### Summary of density, mean nearest-neighbour distance and formation energy in crystals of three elements

The table lists the density, mean nearest-neighbour distance and formation energy of 13 crystals of three elements, calculated with PET-OMAD-S in UPET. Mean atomic mass is set by the formula alone and is not a calculated quantity.

```
crystal,structure,density (g/cm³),mean nearest-neighbour distance (Å),mean atomic mass (u),formation energy (eV/atom)
PdPtS2,Pmm2,8.27,2.31,91.4,-0.44
Ta2SiC,R-3m,12.15,2.31,100.5,-0.48
NbAlN,P4/nmm,5.70,2.32,44.6,-0.70
AlInP2,P-4m2,3.72,2.42,50.9,-0.37
PdRuGe2,Pmc2_1,9.74,2.46,88.2,-0.42
Al4SbAs3,I-42m,3.88,2.49,56.8,-0.34
GaCu6Sn,Pmm2,9.16,2.56,71.2,-0.06
Ga5Sb4As,R3m,5.53,2.58,91.1,-0.14
CsAsCl4,Cmmm,2.83,2.62,58.3,-1.08
Mg5ZnTe6,P31m,4.06,2.72,79.4,-0.75
HfPdPb,half-Heusler,12.67,2.76,164.0,-0.47
Li2HfTa,Pmm2,8.36,2.78,93.3,0.38
SrGaSb,R3,5.16,2.81,93.0,-0.48
```

As the mean atomic mass rises, the density mostly rises too, though not in every case. SrGaSb runs against this trend: its mean atomic mass is higher than that of GaCu6Sn (93.0 u against 71.2 u), yet its density, at 5.16 g/cm³, is lower than the 9.16 g/cm³ of GaCu6Sn. Despite heavier atoms, SrGaSb is less dense than GaCu6Sn. Each atom takes up 29.9 Å³, against 12.9 Å³, and that accounts for the difference. Mean density: 10.23 g/cm³ for the 3 crystals that contain palladium, 6.05 g/cm³ for the others. The highest density in the table belongs to HfPdPb (12.67 g/cm³), the lowest to CsAsCl4 (2.83 g/cm³).